Surface energy, mean nearest-neighbour distance, ionisation energy and band gap of films with (100) faces that contain tellurium

For 16 films with (100) faces that contain tellurium, I calculated surface energy, mean nearest-neighbour distance, ionisation energy and band gap with PBEsol in VASP, and the table collects them.

| crystal | crystal structure | film | surface energy (J/m²) | mean nearest-neighbour distance (Å) | ionisation energy (eV) | band gap (eV) |
|---|---|---|---|---|---|---|
| MgZnHg3Te5(100) | Imm2 | 6.8 Å | 0.25 | 2.72 | 5.000 | 0.989 |
| Hg3Te2Se(100) | I-4m2 | 9.1 Å | 0.17 | 2.69 | 4.975 | 0.482 |
| SnPbTeSe(100) | P4/nmm | 8.8 Å | 0.32 | 2.90 | 4.383 | 0.462 |
| Mg2Zn3Te5(100) | Imm2 | 8.8 Å | 0.33 | 2.63 | 5.459 | 2.088 |
| HgTe(100) | zinc blende | 11.5 Å | 0.19 | 2.78 | 4.838 | 0.373 |
| Zn3Te2Se(100) | Imm2 | 8.4 Å | 0.34 | 2.47 | 5.349 | 1.846 |
| Mg2HgTe2Se(100) | Imm2 | 4.5 Å | 0.26 | 2.65 | 5.585 | 1.852 |
| IrSbTe(100) | Pca2_1 | 6.4 Å | 1.08 | 2.58 | 4.863 | 0.436 |
| CdPb3Te4(100) | C2/m | 7.3 Å | 0.47 | 3.01 | 4.239 | 0.317 |
| Cd3TeSeS(100) | Imm2 | 4.4 Å | 0.28 | 2.54 | 5.360 | 1.632 |
| Sc2GeTe4(100) | I-4m2 | 8.7 Å | 0.36 | 2.79 | 4.695 | 0.478 |
| MgZnHgTe3(100) | Imm2 | 4.5 Å | 0.24 | 2.66 | 5.295 | 1.720 |
| LiBiTeSe(100) | Pmn2_1 | 6.7 Å | 0.39 | 2.78 | 4.893 | 0.633 |
| GaIn3Te4(100) | I-42m | 4.1 Å | 0.26 | 2.87 | 4.890 | 0.466 |
| Tl2FeGeTe4(100) | I-42m | 8.2 Å | 0.20 | 2.78 | 4.838 | 0.292 |
| Zn2HgTe2Se(100) | Imm2 | 4.3 Å | 0.23 | 2.51 | 5.337 | 1.533 |

Mostly, the crystals with a larger band gap also show a higher ionisation energy. Not every crystal follows the trend. For Sc2GeTe4(100) the band gap is 0.478 eV, larger than the 0.436 eV of IrSbTe(100), and still its ionisation energy (4.695 eV) is lower than that of IrSbTe(100) (4.863 eV). There is also a mismatch between SnPbTeSe(100) and Tl2FeGeTe4(100). With 0.462 eV, SnPbTeSe(100) has a larger band gap than Tl2FeGeTe4(100) at 0.292 eV, and still the ionisation energy of SnPbTeSe(100), 4.383 eV, is lower than the 4.838 eV found for Tl2FeGeTe4(100). For the 5 entries that contain zinc, the mean band gap comes to 1.635 eV. The remaining crystals average 0.675 eV.